Sheets that contain selenium: ionisation energy and electron affinity

The ionisation energy and electron affinity of 11 sheets that contain selenium were computed with HSEsol in VASP. The table collects the results. Before these calculations, the structures were relaxed with PBE+D3(BJ).

```
crystal                   form  ionisation energy (eV)  electron affinity (eV)
Sb2TeSe2              3 layers                   5.339                    4.77
Sb2Se3                2 layers                   5.399                    4.21
WSe2                  2 layers                   5.433                    3.66
MoSe2                 2 layers                   5.541                    3.93
As2Se3                2 layers                   5.644                    3.87
PtSe2     parallel, Se over Pt                   5.702                    4.52
GaSe                  3 layers                   5.798                    3.82
W2SeS3                2 layers                   5.912                    4.01
ZrSe2                 2 layers                   6.020                    5.14
GeAsSe            single layer                   6.299                    3.53
SnSe2                 2 layers                   6.505                    5.25
```

We find no clear link between the electron affinity and the ionisation energy here. The ionisation energy ranges from 5.339 eV for Sb2TeSe2 to 6.505 eV for SnSe2.